# Calculated Young's modulus, transverse speed of sound, Poisson's ratio and formation energy of crystals of space group Cm

Table entries give the Young's modulus, transverse speed of sound, Poisson's ratio and formation energy for 10 crystals of space group Cm. These values come from MACE-MPA-0 calculations carried out in MACE.

```
crystal,Young's modulus (GPa),transverse speed of sound (km/s),Poisson's ratio,formation energy (eV/atom)
ScGa2N3,158.3,3.5,0.30,-0.87
MgZn2Te2Se,47.6,2.0,0.31,-0.69
ZrTa3WC5,514.0,4.0,0.27,-0.58
Al8In2As5P5,95.0,3.2,0.31,-0.48
Al3In2SbAs4,66.0,2.3,0.31,-0.31
HfSi3Ge2C2,113.0,2.7,0.32,0.04
SiGe7Sn2,75.9,2.4,0.30,0.05
Si5SnC2,128.7,3.7,0.28,0.19
GeSn3Pb4,21.3,1.1,0.38,0.19
GePb3C2,44.1,1.4,0.37,1.09
```

Crystals with a higher transverse speed of sound tend to have a higher Young's modulus as well. Al8In2As5P5 and HfSi3Ge2C2 run against this tendency. Al8In2As5P5 has the higher transverse speed of sound (3.2 km/s against 2.7 km/s), yet its Young's modulus is lower (95.0 GPa against 113.0 GPa). The transverse speed of sound ranges from 1.1 km/s for GeSn3Pb4 to 4.0 km/s for ZrTa3WC5.